The 13 films that contain indium in the following table were each treated with HSE06 in VASP, and the table shows the calculated ionisation energy and band gap. Before these calculations, all structures were relaxed using r2SCAN.

```
crystal,crystal structure,film,ionisation energy (eV),band gap (eV)
GaIn2Sb3(010),Imm2,6.8 Å,4.86,0.629
GaIn2Sb2As(11-20),P3m1,6.6 Å,5.09,0.807
Al2GaInSb4(010),Cm,8.8 Å,5.13,1.343
Ga2In3Sb2As3(11-20),R3m,8.6 Å,5.13,1.420
In3SbAsP(010),Imm2,4.4 Å,5.16,1.703
InSb(110),zinc blende,4.7 Å,5.19,1.708
CuInS2(110),I-42d,7.8 Å,5.82,1.750
InCd2CuS4(100),I-42m,14.1 Å,5.63,1.754
Al2In2P3N(11-20),P3m1,7.7 Å,5.85,1.933
Sc3AlInN5(010),Imm2,9.0 Å,4.55,2.094
Al3InN4(010),Cm,4.8 Å,5.89,2.216
GaInAs2(11-20),R3m,4.2 Å,5.60,2.323
YScInN3(010),Imm2,4.7 Å,4.35,2.362
```

Of the crystals in the table, YScInN3(010) has the largest band gap (2.362 eV) and GaIn2Sb3(010) the smallest band gap (0.629 eV). The ionisation energy and the band gap do not appear to be related in any clear way for these crystals. Averaged over the 6 crystals that contain antimony, the band gap is 1.268 eV. The remaining crystals average 2.062 eV.